### Computed Poisson's ratio and lattice parameter b of crystals of space group Amm2 that contain arsenic

The following table collects the calculated Poisson's ratio and lattice parameter b of 7 crystals of space group Amm2 that contain arsenic. The calculations were carried out in MACE 0.3.16 at the MACE-MPA-0+D3(BJ) level.

| crystal | Poisson's ratio | b (Å) |
|---|---|---|
| GaIn3As4 | 0.334 | 8.51 |
| GaIn3As3P | 0.329 | 8.44 |
| In4AsP3 | 0.332 | 8.44 |
| GaIn3As2P2 | 0.328 | 8.34 |
| Ga4AsP3 | 0.288 | 7.79 |
| Al4AsP3 | 0.318 | 7.77 |
| MgSiAs2O8 | 0.269 | 6.46 |

Of all crystals listed, GaIn3As4 has the largest lattice parameter b (8.51 Å) and MgSiAs2O8 the smallest (6.46 Å). The lattice parameter b and the Poisson's ratio tend to rise together across the table.

A counterexample is provided by Ga4AsP3 and Al4AsP3. The lattice parameter b is 7.79 Å for Ga4AsP3 and 7.77 Å for Al4AsP3, so that of Ga4AsP3 is larger. The Poisson's ratio is 0.288 for Ga4AsP3 and 0.318 for Al4AsP3, so that of Ga4AsP3 is lower. The series Al4AsP3 7.77 Å, Ga4AsP3 7.79 Å, In4AsP3 8.44 Å differs in one element only, taken from successive periods of the same group. The lattice parameter b increases monotonically along it.